The following table holds calculated elastic constant C44 and static permittivity for 8 crystals that contain calcium. The calculations used PBE and were run in Quantum ESPRESSO.

| crystal | structure | C44 (GPa) | static relative permittivity |
|---|---|---|---|
| CaO | rock salt | 75.67 | 16.55 |
| RbCaF3 | cubic perovskite | 19.88 | 16.08 |
| CaTe | rock salt | 18.51 | 13.17 |
| CaSe | rock salt | 26.90 | 12.51 |
| CaS | rock salt | 33.65 | 12.22 |
| CaZnCdS3 | P3m1 | 1.74 | 9.55 |
| SrCaF4 | P4/mmm | 25.60 | 8.74 |
| CaLiInF6 | P-31c | 37.74 | 7.49 |

The static permittivity ranges from 7.49 for CaLiInF6 to 16.55 for CaO. In this table, the static permittivity and the elastic constant C44 are not related in any clear way. The series CaO 16.55, CaS 12.22, CaSe 12.51, CaTe 13.17 replaces one element by the next one down its group, yet the static permittivity rises at some steps and falls at others.